We start from a table of 6 sheets that contain selenium. The columns give the band gap and electron affinity, which were obtained from HSE06 calculations run in VASP 6.6.1. The atomic positions and cell shapes were taken from a relaxation with r2SCAN+rVV10.

| crystal | form | band gap (eV) | electron affinity (eV) |
|---|---|---|---|
| PtSnSe4 | 2 layers | 1.3 | 4.66 |
| Sc2Ge2Se5 | 2 layers | 1.2 | 4.74 |
| Ge2TeSe | single layer | 1.3 | 3.21 |
| SnSe | 3 layers | 1.3 | 3.45 |
| Ge4TeSe3 | single layer | 1.6 | 3.14 |
| Ge2Bi2Se5 | single layer | 1.1 | 4.77 |

If we sort by electron affinity, Ge2Bi2Se5 comes out on top with 4.77 eV and Ge4TeSe3 ends up last with 3.14 eV. Here the two properties run against each other: where the band gap is larger, the electron affinity is usually smaller.